Degree of spin polarisation near the Fermi level and maximum atomic spin moment of crystals of three elements

Listed below are 9 crystals of three elements with their degree of spin polarisation near the Fermi level and maximum atomic spin moment, all calculated in SIESTA 5.4.2 with optB88-vdW. Before these calculations, the structures had been relaxed with PBE+D3(BJ).

| crystal | degree of spin polarisation (%) | max. spin moment of an atom (μB) |
|---|---|---|
| VPtTe4 (P2/m) | 48.43 | 1.84 |
| VPtSe4 (P-3m1) | 78.12 | 1.44 |
| V2TeS3 (P3m1) | 34.22 | 0.66 |
| VAsBr (P3m1) | 26.00 | 0.72 |
| VWS4 (P-6m2) | 31.70 | 0.58 |
| VPBr (P3m1) | 97.07 | 0.95 |
| Ti2Br3Cl3 (R3) | 99.99 | 0.90 |
| Fe4Te3Se (P4mm) | 16.06 | 2.08 |
| Mn4Te3Se (P4mm) | 50.70 | 1.67 |

Across these crystals, the degree of spin polarisation near the Fermi level gives no clear guide to the maximum atomic spin moment. At 99.99 %, the degree of spin polarisation near the Fermi level of Ti2Br3Cl3 is the highest in the table. That of Fe4Te3Se, at 16.06 %, is the lowest.